Calculated formation energy, minimum optical phonon frequency and maximum zone-centre phonon frequency without LO shift of crystals that contain zinc

Listed are 6 crystals that contain zinc together with their formation energy, minimum optical phonon frequency and maximum zone-centre phonon frequency without LO shift. The numbers come from calculations with PBE+D3, run in VASP.

| crystal | structure | formation energy (eV/atom) | min. optical phonon at Γ (cm⁻¹) | max. phonon at Γ, no LO shift (cm⁻¹) |
|---|---|---|---|---|
| Mg3ZnO4 | Cmmm | -2.46 | 154 | 565.0 |
| Zn2PCl | P3m1 | -0.46 | 50 | 351.6 |
| Zn2CuAu | Heusler | -0.25 | 105 | 162.6 |
| Zn2AgAu | Heusler | -0.24 | 85 | 135.4 |
| Mg3ZnS4 | Cmmm | -1.30 | 88 | 353.8 |
| Mg3ZnSe4 | Cmmm | -1.08 | 46 | 324.9 |

There is a general tendency for a higher maximum zone-centre phonon frequency without LO shift to go with a lower formation energy. Do not expect it to hold for every pair. There are exceptions, Zn2PCl among them. Its maximum zone-centre phonon frequency without LO shift (351.6 cm⁻¹) is higher than that of Mg3ZnSe4 (324.9 cm⁻¹), while its formation energy (-0.46 eV/atom) is higher than that of Mg3ZnSe4 (-1.08 eV/atom).

Along the series Mg3ZnO4 -2.46 eV/atom, Mg3ZnS4 -1.30 eV/atom, Mg3ZnSe4 -1.08 eV/atom, only one element changes, moving down a group of the periodic table, and the formation energy rises at every step. If you separate out the 3 crystals that contain magnesium, their mean formation energy comes to -1.61 eV/atom. The remaining crystals have a mean of -0.32 eV/atom.